### Maximum gap near the Fermi level and distance to the site's neighbours computed for point defects in crystals that contain sulfur

For this table I ran the unnamed code with rVV10 on 9 point defects in crystals that contain sulfur and took their maximum gap near the Fermi level and distance to the site's neighbours from the output.

| crystal | crystal structure | defect | max. gap near the Fermi level (eV) | mean distance to neighbours (Å) |
|---|---|---|---|---|
| WMoSe2S2 | P3m1 | Bi-doped, cell of 36 atoms | 0.22 | 2.9195 |
| GaS | P6_3/mmc | 6.25% Pb | 0.36 | 2.7038 |
| Ga3Se2S | P3m1 | P-doped, cell of 36 atoms | 0.45 | 2.3718 |
| MoS2 | R3m | V-doped, cell of 36 atoms | 0.70 | 2.3814 |
| GeS2 | P4_2/nmc | Sn-doped, cell of 24 atoms | 0.72 | 2.4385 |
| Sb2S3 | Pnma | Pt-doped, cell of 40 atoms | 0.84 | 2.3450 |
| SnS2 | CdI2 type | Ir-doped, cell of 27 atoms | 0.90 | 2.4146 |
| HfS2 | CdI2 type | Rh-doped, cell of 27 atoms | 1.06 | 2.4846 |
| SiS2 | P2_1/c | 6.25% In | 2.79 | 2.4964 |

Of all the crystals here, SiS2 with 6.25% In has the largest maximum gap near the Fermi level, 2.79 eV, and Bi-doped WMoSe2S2 the smallest maximum gap near the Fermi level, 0.22 eV. As far as I can tell, knowing the distance to the site's neighbours of a crystal in this set tells you little about its maximum gap near the Fermi level. With a distance to the site's neighbours of 2.4846 Å, Rh-doped HfS2 is close to SiS2 with 6.25% In at 2.4964 Å. Their maximum gaps near the Fermi level, though, are 1.06 eV and 2.79 eV.